Computed band gaps for crystals that contain barium

For 6 crystals that contain barium, the band gaps come from calculations with r2SCAN+D3(BJ) in VASP 6.6.1. The table collects them. The crystal structures were relaxed beforehand with another method, r2SCAN. The mean atomic mass column is not computed. It is fixed by the chemical formula.

| crystal | structure | mean atomic mass (u) | band gap (eV) |
|---|---|---|---|
| Ba2N | R-3m | 96 | 0.000 |
| Ba2SnPbO6 | P4/mmm | 70 | 0.000 |
| BaSrO2 | P-6m2 | 64 | 3.149 |
| BaO2 | I4/mmm | 56 | 2.742 |
| BaSr2Ge3O9 | P4/mmm | 45 | 0.484 |
| BaNaP6 | Cm | 43 | 0.000 |

In this table, the band gap and the mean atomic mass show no clear relation.